### Longitudinal speed of sound, elastic constant C11 and elastic constant C12 of crystals that contain cadmium

Here we compare longitudinal speed of sound, elastic constant C11 and elastic constant C12 for 11 crystals that contain cadmium. The values come from calculations with MACE-MPA-0+D3(BJ), run in MACE 0.3.16.

<table>
<tr><th>crystal</th><th>longitudinal speed of sound (km/s)</th><th>C11 (GPa)</th><th>C12 (GPa)</th></tr>
<tr><td>ZrCdAu6S6 (R3)</td><td>2.47</td><td>46.51</td><td>26.2</td></tr>
<tr><td>MgCd4Te2Se3 (R3m)</td><td>3.34</td><td>63.56</td><td>33.5</td></tr>
<tr><td>Zn2Cd2Te3Se (R3m)</td><td>3.40</td><td>68.80</td><td>34.9</td></tr>
<tr><td>CdCu2GeTe4 (I-4)</td><td>3.33</td><td>58.31</td><td>41.8</td></tr>
<tr><td>Mg2Cd4SeS5 (P3m1)</td><td>4.22</td><td>79.71</td><td>45.8</td></tr>
<tr><td>CdS (wurtzite)</td><td>3.87</td><td>71.05</td><td>53.9</td></tr>
<tr><td>Zn5CdSe2S4 (P3m1)</td><td>4.69</td><td>103.98</td><td>56.5</td></tr>
<tr><td>AlInCdO4 (R3m)</td><td>5.78</td><td>204.94</td><td>110.8</td></tr>
<tr><td>Sc2CdO4 (spinel)</td><td>6.61</td><td>182.10</td><td>125.0</td></tr>
<tr><td>ScInCdO4 (R3m)</td><td>5.57</td><td>199.81</td><td>126.0</td></tr>
<tr><td>TiCd2SiO6 (Fm-3m)</td><td>7.24</td><td>313.95</td><td>149.9</td></tr>
</table>

There is a tendency here. Crystals with a higher longitudinal speed of sound mostly show a higher elastic constant C11 too. Take Sc2CdO4 and AlInCdO4. Sc2CdO4 has the higher longitudinal speed of sound, 6.61 km/s against 5.78 km/s. But its elastic constant C11 is lower, 182.10 GPa against 204.94 GPa. Split the table in two. The 4 crystals that contain oxygen average 6.30 km/s in longitudinal speed of sound, the others 3.62 km/s.